This table contains 7 crystals of space group P4/mcc with their lattice parameter a and longitudinal speed of sound, calculated with PET-OMat-S in UPET.

```json
[
  {"crystal": "TaTe4", "a (Å)": 6.738, "longitudinal speed of sound (km/s)": 2.42},
  {"crystal": "TaSe4", "a (Å)": 6.020, "longitudinal speed of sound (km/s)": 3.50},
  {"crystal": "CoW4P", "a (Å)": 5.906, "longitudinal speed of sound (km/s)": 5.05},
  {"crystal": "Ti4NiP", "a (Å)": 6.015, "longitudinal speed of sound (km/s)": 6.39},
  {"crystal": "NbTe4", "a (Å)": 6.658, "longitudinal speed of sound (km/s)": 2.55},
  {"crystal": "TaS4", "a (Å)": 5.514, "longitudinal speed of sound (km/s)": 4.83},
  {"crystal": "Mn4BC", "a (Å)": 4.889, "longitudinal speed of sound (km/s)": 7.04}
]
```

Lattice parameter a: maximum 6.738 Å for TaTe4, minimum 4.889 Å for Mn4BC. The data show a general tendency for longitudinal speed of sound to fall as lattice parameter a rises. Ti4NiP departs from the tendency relative to TaS4: lattice parameter a 6.015 Å against 5.514 Å, longitudinal speed of sound 6.39 km/s against 4.83 km/s. Its longitudinal speed of sound is thus higher although its lattice parameter a is larger. In the series TaS4 5.514 Å, TaSe4 6.020 Å, TaTe4 6.738 Å, one element is replaced by the next heavier member of its group, and lattice parameter a rises at each step. Similar lattice parameter a does not imply similar longitudinal speed of sound: TaSe4 has 6.020 Å and 3.50 km/s, Ti4NiP has 6.015 Å and 6.39 km/s.